The following table contains calculated energy above the bulk and minimum direct gap for 11 sheets that contain indium. All calculations used PBE+D3(BJ) and were run in GPAW 26.7.0.

```
crystal                form  energy above the bulk (J/m²)  minimum direct gap (eV)
In3TeSeS       single layer                         0.282                     1.55
Al2GaInTeSe3       2 layers                         0.293                     1.56
Al2GaInSe6         2 layers                         0.461                     0.56
InBi2SbTe4S2       2 layers                         0.424                     0.71
InBiSb2Te6         2 layers                         0.465                     0.57
AlGaIn2Se6     single layer                         0.288                     1.17
Ga2InSe2S          2 layers                         0.302                     1.50
In2PBr         single layer                         0.202                     0.93
GaIn5Se4S2     single layer                         0.299                     1.80
InBi2SbTe3Se3      2 layers                         0.423                     0.64
NbInP2Br2          2 layers                         0.350                     0.64
```

Crystals with a higher energy above the bulk generally have a smaller minimum direct gap, although the trend is not without exceptions. GaIn5Se4S2 and In2PBr depart from this trend: GaIn5Se4S2 has the higher energy above the bulk (0.299 J/m² against 0.202 J/m²), yet its minimum direct gap is larger (1.80 eV against 0.93 eV).